### Elastic constant C12, Debye temperature, elastic constant C13 and mean nearest-neighbour distance across crystals of three elements

The table lists elastic constant C12, Debye temperature, elastic constant C13 and mean nearest-neighbour distance for 7 crystals of three elements. All values were calculated with GFN1-xTB in tblite.

| crystal | structure | C12 (GPa) | elastic Debye temperature (K) | C13 (GPa) | mean nearest-neighbour distance (Å) |
|---|---|---|---|---|---|
| SiGeC6 | P-4m2 | 90 | 1135 | 200 | 1.705 |
| HfTi3S8 | P-4m2 | 88 | 323 | 53 | 2.472 |
| ScGa5N6 | R3 | 77 | 404 | 61 | 1.984 |
| TiSi3C4 | P-4m2 | 75 | 754 | 133 | 1.920 |
| GaAlAs2 | I-42d | 48 | 298 | 49 | 2.438 |
| Si6GeSn5 | P3m1 | 47 | 236 | 47 | 2.489 |
| In7As6P | R3 | 46 | 175 | 42 | 2.613 |

SiGeC6 has the highest Debye temperature in the table, 1135 K. In7As6P has the lowest Debye temperature, 175 K. Debye temperature and elastic constant C13 put the crystals in one and the same order. No row breaks it. Split the table. The 3 crystals that contain silicon average 708 K in Debye temperature, the remaining ones 300 K.